Calculated effective electron mass and band gap of crystals of 5 elements

The effective electron mass and band gap shown below were computed for 7 crystals of 5 elements using rSCAN in VASP. Structural relaxation had been carried out beforehand with r2SCAN, and these structures were used without change.

```
crystal,structure,electron mass (mₑ),band gap (eV)
Cd4Hg2Te4SeS,C2,0.047,0.4
ZnCd3PbTe4Se,C222,0.202,0.5
HfGa4Si2GeO14,Cm,0.382,3.6
BaSrZrTiO6,Pmm2,2.214,2.8
Sc4HfSi2GeO14,Cm,2.360,4.9
Si4GeSn2PbO16,Cm,0.351,2.1
ScGaSiGeO7,P1,0.464,4.6
```

In most cases, a crystal with a larger effective electron mass than another also has a larger band gap. An example of an exception is provided by BaSrZrTiO6 and HfGa4Si2GeO14. The effective electron mass is larger for BaSrZrTiO6 (2.214 mₑ) than for HfGa4Si2GeO14 (0.382 mₑ), but the band gap is smaller for BaSrZrTiO6, at 2.8 eV against 3.6 eV. For the 4 entries that contain germanium, the mean band gap comes to 3.8 eV. The other entries average 1.2 eV.